**Exercise: volume per atom and density across crystals of space group Pnnm**

In this exercise we work with 15 crystals of space group Pnnm, whose volume per atom and density were computed at the PBE level in VASP 6.6.1. Mean atomic masses need no calculation of this kind, since they follow from the formula.

```
crystal  mean atomic mass (u)  volume per atom (Å³)  density (g/cm³)
AlN2                     18.3                   8.6             3.54
MnO2                     29.0                   9.5             5.08
Ti2C                     35.9                  13.2             4.50
Al2O3                    20.4                  13.7             2.47
RuP2                     54.3                  14.7             6.14
Cu2Cl                    54.2                  16.8             5.34
Li2P                     15.0                  17.0             1.46
RuAs2                    83.6                  17.1             8.10
WSi2                     80.0                  19.5             6.81
RuSb2                   114.9                  21.8             8.76
Mg2Cl                    28.0                  23.7             1.96
PtSb2                   146.2                  24.4             9.97
Ge2Sb                    89.0                  26.4             5.59
Y2W                     120.6                  28.0             7.14
Y2Si                     68.6                  30.0             3.80
```

The volume per atom ranges from 8.6 Å³ for AlN2 up to 30.0 Å³ for Y2Si. As a rule, though not without exceptions, a higher mean atomic mass goes together with a larger volume per atom in this table.

Compare MnO2 with Li2P. With 29.0 u against 15.0 u, MnO2 has the higher mean atomic mass, and still its volume per atom is smaller: 9.5 Å³ against 17.0 Å³. Turning to RuP2 and Mg2Cl, we meet another exception. The mean atomic mass is higher for RuP2 (54.3 u) than for Mg2Cl (28.0 u), yet the volume per atom of RuP2 is smaller, at 14.7 Å³ compared with 23.7 Å³ for Mg2Cl. Going down a group for a single element gives the series RuP2 14.7 Å³, RuAs2 17.1 Å³, RuSb2 21.8 Å³, along which the volume per atom increases at every step. The 3 crystals that contain antimony have a mean volume per atom of 24.2 Å³. The others average 17.6 Å³.